## Results for crystals of three elements: effective electron mass and band gap

For 19 crystals of three elements, the effective electron mass and band gap come from calculations with PBEsol+D3(BJ) in SIESTA. The table collects them. The structures used here were relaxed with PBEsol before these calculations were made. Band gaps from PBEsol+D3(BJ) are usually smaller than measured ones.

| crystal | structure | electron mass (mₑ) | band gap (eV) |
|---|---|---|---|
| Si2GeN4 | Cc | 0.60 | 3.27 |
| SrZnF4 | P4/mmm | 0.47 | 4.23 |
| AlB2N3 | I-4m2 | 0.43 | 3.02 |
| MgGeO3 | Pnma | 0.38 | 2.89 |
| Si2As2O | Cmc2_1 | 0.37 | 1.06 |
| Ga2BP3 | Imm2 | 0.33 | 0.69 |
| AlGa7P8 | P-4m2 | 0.32 | 1.42 |
| Al5InN6 | Cm | 0.31 | 2.61 |
| GaB2Sb3 | Cc | 0.28 | 0.43 |
| SrLi4N2 | I4_1/amd | 0.26 | 0.99 |
| Mg2Zn3O5 | Cm | 0.24 | 1.63 |
| AlGa5N6 | P3m1 | 0.19 | 2.21 |
| MgZn5O6 | R3 | 0.19 | 1.23 |
| MgZn6O7 | R3m | 0.17 | 0.99 |
| Ga3AsP2 | Cm | 0.16 | 1.05 |
| NaBiS2 | Cmmm | 0.13 | 0.94 |
| Cd4HgS5 | P3m1 | 0.10 | 0.73 |
| ZnCd3Se4 | Cm | 0.07 | 0.77 |
| GaAgTe2 | I-42d | 0.04 | 0.38 |

In general, a larger effective electron mass goes with a larger band gap. Compare Ga2BP3 with AlGa5N6. The effective electron mass is 0.33 mₑ for Ga2BP3 and 0.19 mₑ for AlGa5N6. The band gap is 0.69 eV for Ga2BP3 and 2.21 eV for AlGa5N6, so it is smaller for the crystal with the larger effective electron mass. At the top of the range in band gap is SrZnF4, with 4.23 eV. At the bottom is GaAgTe2, with 0.38 eV. The 5 crystals that contain nitrogen have a mean band gap of 2.42 eV. The others have a mean of 1.32 eV.